For 6 crystals that contain dysprosium we compute the density, elastic constant C11 and elastic constant C12 with MACE-MPA-0 in MACE. The table gives the values.

| crystal | structure | density (g/cm³) | C11 (GPa) | C12 (GPa) |
|---|---|---|---|---|
| DyPtBi | half-Heusler | 12.4 | 150.0 | 64.57 |
| KDyTe2 | R-3m | 5.2 | 56.6 | 15.67 |
| DyTlTeSe | R3m | 7.3 | 60.8 | 14.82 |
| DyYN2 | P4/mmm | 7.8 | 320.5 | 76.21 |
| LaDyRu6B4 | P6/mmm | 9.6 | 263.9 | 154.09 |
| DyGaO3 | R3c | 8.0 | 281.3 | 141.40 |

The largest value of the elastic constant C12 belongs to LaDyRu6B4 (154.09 GPa) and the smallest to DyTlTeSe (14.82 GPa). In most cases a higher elastic constant C11 comes with a higher elastic constant C12. A comparison of DyYN2 and LaDyRu6B4 runs against this tendency. DyYN2 has the higher elastic constant C11 of the two (320.5 GPa against 263.9 GPa), while its elastic constant C12 (76.21 GPa) is lower than that of LaDyRu6B4 (154.09 GPa).